We calculated the formation energy and minimum direct gap of 9 crystals of space group I4mm with PBEsol, using CP2K. The table collects the results.

| crystal | formation energy (eV/atom) | minimum direct gap (eV) |
|---|---|---|
| HfSnPb2O6 | −2.026 | 2.56 |
| YMgGaO4 | −2.504 | 3.21 |
| HfTiPb2O6 | −2.545 | 2.42 |
| LaTiAgO4 | −2.583 | 2.22 |
| CaYGaO4 | −2.802 | 4.26 |
| RbLaTiO4 | −2.907 | 2.51 |
| KLaTiO4 | −2.975 | 2.05 |
| NaLaTiO4 | −3.006 | 2.18 |
| BaSrTi2O6 | −3.243 | 1.83 |

Crystals with a larger minimum direct gap mostly have a higher formation energy too. Compare CaYGaO4 and HfSnPb2O6. The minimum direct gap of CaYGaO4 is larger, 4.26 eV against 2.56 eV, but its formation energy is lower: −2.802 eV/atom against −2.026 eV/atom. Another pair that does not fit is RbLaTiO4 and LaTiAgO4. With 2.51 eV against 2.22 eV, RbLaTiO4 has the larger minimum direct gap. Its formation energy, however, is lower: −2.907 eV/atom for RbLaTiO4 against −2.583 eV/atom for LaTiAgO4. HfSnPb2O6 and RbLaTiO4 have nearly the same minimum direct gap, 2.56 eV and 2.51 eV, but clearly different formation energies: −2.026 eV/atom against −2.907 eV/atom.